A table of crystals of space group P4/mmm and their minimum optical phonon frequency and density

Below are calculated minimum optical phonon frequency and density for 11 crystals of space group P4/mmm. The calculations used SevenNet-l3i5 and ran in SevenNet.

| crystal | min. optical phonon at Γ (cm⁻¹) | density (g/cm³) |
|---|---|---|
| RbRu2SbO6 | −183.2 | 6.66 |
| SrCaTa2O6 | −130.2 | 7.34 |
| Ni5Pd2Pt | 84.4 | 11.34 |
| LaYGa2S6 | −163.9 | 4.44 |
| Ca3HgO4 | 77.3 | 5.54 |
| HfFe2W | 63.9 | 13.46 |
| La2TiNiO6 | −102.6 | 6.55 |
| V3Mo | 117.4 | 7.32 |
| Al6WMo | 100.0 | 6.05 |
| Ta2CuPt | 76.1 | 15.95 |
| Nd2VCrO6 | −97.1 | 6.72 |

There is no obvious pattern between the minimum optical phonon frequency and the density in these data. The 5 crystals that contain oxygen have a mean density of 6.56 g/cm³. The others average 9.76 g/cm³.

The table lists phonon frequencies. Negative values are a common way to write imaginary frequencies. Where they appear, the structure is unstable in this form.